Mean nearest-neighbour distance and density of crystals that contain aluminium

The following values of the mean nearest-neighbour distance and density refer to 18 crystals that contain aluminium and were obtained from rVV10 calculations performed with the unnamed plane-wave code.

\begin{tabular}{lrrr}
\hline
crystal & structure & mean nearest-neighbour distance (Å) & density (g/cm³) \\
\hline
AlB5N6 & P-62m & 1.493 & 2.320 \\
AlBN2 & Pmm2 & 1.542 & 2.407 \\
Al2Si4O11 & P-1 & 1.645 & 2.537 \\
ScAl2B3N6 & P-6m2 & 1.721 & 2.287 \\
AlGa2N3 & Fmm2 & 1.830 & 4.115 \\
AlB3P4 & C2/m & 1.937 & 2.242 \\
Al5InSbN5 & P3m1 & 2.001 & 4.257 \\
AlB3As4 & C2/m & 2.031 & 3.946 \\
Sc2AlN3 & P-3m1 & 2.181 & 4.145 \\
Al4Ga2Sb3N3 & P3m1 & 2.252 & 4.897 \\
Al2Co & CdI2 type & 2.466 & 4.572 \\
Mg2Al2Se5 & P-3m1 & 2.494 & 3.827 \\
Al3InSe4 & P1 & 2.497 & 3.952 \\
Ca2Al2Se5 & P-3m1 & 2.559 & 3.678 \\
Al2InP3 & P3m1 & 2.566 & 3.599 \\
TiAl2GaSb2As2 & P-4m2 & 2.594 & 4.276 \\
Al4RhRu3 & P4/mmm & 2.611 & 7.777 \\
Zr2AlRh4As & R-3m & 2.673 & 8.744 \\
\hline
\end{tabular}

In general, a higher density goes together with a larger mean nearest-neighbour distance in this set, although the relation is not strict. Al5InSbN5 and Al2InP3 illustrate that the relation is not strict: Al5InSbN5 has the higher density of the two (4.257 g/cm³ against 3.599 g/cm³), yet the smaller mean nearest-neighbour distance (2.001 Å against 2.566 Å).